PBEsol calculations in VASP 6.6.1 give the density of states near the Fermi level, density, mean nearest-neighbour distance and formation energy of the 8 crystals that contain magnesium listed here.

| crystal | DOS within 0.2 eV of the Fermi level (states/eV per atom) | density (g/cm³) | mean nearest-neighbour distance (Å) | formation energy (eV/atom) |
|---|---|---|---|---|
| MgCo4O5 (I-4m2) | 0.9 | 5.2 | 1.9137 | -1.0652 |
| MgCoO3 (cubic perovskite) | 0.7 | 4.5 | 1.9732 | -1.2638 |
| Mg2Co3Cu3C2 (P-4m2) | 0.6 | 6.6 | 2.0475 | 0.0682 |
| MgCd2CuS4 (P3m1) | 0.4 | 4.1 | 2.4095 | -0.6444 |
| SrMg2ZnIn (I4mm) | 0.6 | 4.1 | 2.8783 | -0.2300 |
| MgSn2Sb2 (R-3m) | 0.3 | 6.1 | 2.9598 | -0.1247 |
| Y2Mg3In3 (P-6m2) | 0.7 | 4.7 | 2.9981 | -0.0480 |
| Mg2Zr (cubic Laves) | 1.7 | 3.6 | 2.9993 | 0.1751 |

Mg2Zr has the highest formation energy, 0.1751 eV/atom, and MgCoO3 the lowest, -1.2638 eV/atom. Crystals with a higher formation energy mostly have a larger mean nearest-neighbour distance as well. One exception is Mg2Co3Cu3C2. Its formation energy is higher than that of SrMg2ZnIn, 0.0682 eV/atom against -0.2300 eV/atom, but its mean nearest-neighbour distance is smaller, 2.0475 Å against 2.8783 Å.